Computed band gap and volume per atom for crystals of space group P2_1/c

The table lists band gap and volume per atom for 6 crystals of space group P2_1/c, all computed with PBE+D3(BJ) in Quantum ESPRESSO.

| crystal | band gap (eV) | volume per atom (Å³) |
|---|---|---|
| BiSe | 0.0 | 29.44 |
| As2S3 | 1.5 | 21.96 |
| Se3Cl2 | 1.6 | 25.75 |
| Sb2O3 | 2.5 | 17.28 |
| SbAsO3 | 3.2 | 15.90 |
| As2O3 | 3.7 | 15.68 |

A larger band gap usually goes with a smaller volume per atom. One exception is Se3Cl2. Its band gap is larger than that of As2S3 (1.6 eV vs 1.5 eV), but its volume per atom is larger (25.75 Å³ vs 21.96 Å³). The volume per atom ranges from 15.68 Å³ for As2O3 to 29.44 Å³ for BiSe. For the 3 entries that contain oxygen, the volume per atom averages 16.29 Å³. The remaining ones average 25.72 Å³.